### A table of minimum direct gaps for crystals of space group Pmm2

The table gives calculated minimum direct gaps for 9 crystals of space group Pmm2. The calculations were done in GPAW 26.7.0 at the LDA level. We did not relax the structures in this step. They had already been relaxed with r2SCAN. The mean atomic mass column is simply worked out from each formula.

| crystal | minimum direct gap (eV) | mean atomic mass (u) |
|---|---|---|
| TaNbO5 | 2.56 | 50.55 |
| Li2TaNbO6 | 2.52 | 38.37 |
| Ba3ZrTi2O9 | 2.48 | 49.53 |
| Rb2TaNbO6 | 2.42 | 54.08 |
| Na2TaNbO6 | 2.18 | 41.58 |
| K2TaNbO6 | 2.01 | 44.80 |
| Al5GaAs6 | 1.34 | 54.51 |
| Si3Ge5 | 0.63 | 55.93 |
| Pb8Se5S3 | 0.19 | 134.29 |

When we compare the mean atomic mass with the minimum direct gap, we see that a higher mean atomic mass usually comes with a smaller minimum direct gap. This does not hold for TaNbO5 and Na2TaNbO6, though: the mean atomic mass of TaNbO5 is higher (50.55 u compared with 41.58 u), yet its minimum direct gap is larger than that of Na2TaNbO6 (2.56 eV compared with 2.18 eV). The largest minimum direct gap we found belongs to TaNbO5, at 2.56 eV. The smallest belongs to Pb8Se5S3, at 0.19 eV.

One limitation is that calculations like this say nothing about whether each crystal can be made. Some are so far only on paper.